Here are 10 point defects in crystals that contain carbon. For each one we give the density of states near the Fermi level and defect formation energy, calculated with PBE in VASP 6.6.1.

```
crystal,crystal structure,defect,DOS within 0.4 eV of the Fermi level (states/eV per atom),defect formation energy (eV)
Si2GeC,Pmn2_1,"Si-on-C antisite, cell of 32 atoms",0.17,0.3
LaC2,I4/mmm,"C vacancy, cell of 23 atoms",0.32,0.9
Si3C,Fmm2,"Si vacancy (next to 1 C), cell of 31 atoms",0.17,1.5
Hf4CS2N,P-3m1,"B interstitial, cell of 33 atoms",0.25,1.7
Si10SnC,Cm,"Si vacancy (site 7 of 10), cell of 23 atoms",0.19,2.2
Hf2Ti2CN3,R-3m,"N vacancy (next to 6 Ti), cell of 31 atoms",0.35,2.6
Ge5C,P-62m,"C-on-Ge antisite (next to 1 C), cell of 36 atoms",0.11,2.9
ZrSiC2,Pmc2_1,"Si vacancy, cell of 31 atoms",0.13,3.8
Ta3NbC4,Cmmm,"Ta vacancy (site 1 of 2), cell of 31 atoms",0.32,4.1
HfC,rock salt,"Hf interstitial, cell of 33 atoms",0.22,10.3
```

The density of states near the Fermi level spans a range from 0.11 states/eV per atom for the C-on-Ge antisite in Ge5C to 0.35 states/eV per atom for the N vacancy in Hf2Ti2CN3. Sort the crystals by the density of states near the Fermi level, and the defect formation energy shows no clear pattern. The mean density of states near the Fermi level is 0.17 states/eV per atom for the 4 crystals that contain silicon. It is 0.26 states/eV per atom for all the others.